**Calculated minimum optical phonon frequency, mean nearest-neighbour distance, formation energy and maximum zone-centre phonon frequency without LO shift for crystals that contain gallium**

All values of minimum optical phonon frequency, mean nearest-neighbour distance, formation energy and maximum zone-centre phonon frequency without LO shift in this table come from PBE+D3(BJ) calculations performed with CP2K on 11 crystals that contain gallium.

```
crystal     structure  min. optical phonon at Γ (cm⁻¹)  mean nearest-neighbour distance (Å)  formation energy (eV/atom)  max. phonon at Γ, no LO shift (cm⁻¹)
GaIn2Sb3         P3m1                            29.70                               2.7597                     -0.0686                                   221
GaCuCl4          P2/m                           -27.77                               2.4036                     -0.9402                                   285
GaInTeSe        P-6m2                           -54.95                               2.6541                     -0.3708                                   292
GaInSb2           R3m                            41.13                               2.7151                     -0.0654                                   203
GaAlN2          P-4m2                           251.04                               1.9099                     -1.0138                                   690
Ga2TeSe         P-3m1                            60.65                               2.5172                     -0.4216                                   321
AlGaIn2Sb4        R3m                            27.97                               2.7253                     -0.0694                                   313
GaInAs2          P3m1                            53.45                               2.5194                     -0.1996                                   243
GaInTe2        P6_3mc                           -40.47                               2.7026                     -0.3817                                   258
GaIn2Sb2As       Imm2                            35.49                               2.6293                     -0.0994                                   238
Al2GaSbAs2       Imm2                           -34.12                               2.4867                     -0.2639                                   353
```

Across the table, the formation energy ranges from -1.0138 eV/atom for GaAlN2 to -0.0654 eV/atom for GaInSb2. There is a general tendency for the formation energy to be higher where the mean nearest-neighbour distance is larger.

This does not hold for GaInTe2 compared with GaInAs2. With a larger mean nearest-neighbour distance, 2.7026 Å versus 2.5194 Å, GaInTe2 nonetheless has a lower formation energy, -0.3817 eV/atom versus -0.1996 eV/atom. Splitting the table into the 7 crystals that contain indium and the rest gives mean values of formation energy of -0.1793 eV/atom and -0.6599 eV/atom, respectively. For the phonon frequencies tabulated here, negative values correspond to imaginary modes. Such modes indicate that this form of the structure is not stable.